Calculations with LDA in SIESTA gave the work function and density of states near the Fermi level for 10 films with (010) faces that contain nitrogen, which are tabulated below. All calculations used structures previously relaxed with PBEsol.

```
crystal          crystal structure    film  work function (eV)  DOS within 0.2 eV of the Fermi level (states/eV per atom)
Ta3CN2(010)                   Amm2  18.3 Å                 4.5                                                      0.356
AlBPN(010)                      Cm   4.6 Å                 4.4                                                      0.299
TaCrN2(010)                     Cm   6.2 Å                 3.8                                                      0.580
Hf2V2CN3(010)                 C2/m   6.1 Å                 3.6                                                      0.574
ZrTaN2(010)                   C2/m   6.1 Å                 3.5                                                      0.514
Hf2CN(010)                    Pmmn   6.8 Å                 3.0                                                      0.209
HfTiN2(010)                   C2/m   9.3 Å                 3.0                                                      0.361
Zr2VN3(010)                   Immm   8.9 Å                 2.8                                                      0.537
ZrHfNbN3(010)                 Imm2   8.9 Å                 2.6                                                      0.398
ZrHf2Ti2N5(010)               Imm2   6.6 Å                 2.6                                                      0.368
```

A close match in density of states near the Fermi level between Ta3CN2(010) (0.356 states/eV per atom) and HfTiN2(010) (0.361 states/eV per atom) was not reflected in the work function, which was 4.5 eV and 3.0 eV, respectively. The values gave no indication of a clear link between the density of states near the Fermi level and the work function. The 4 crystals that contain zirconium had a mean work function of 2.9 eV, compared with 3.7 eV for the others.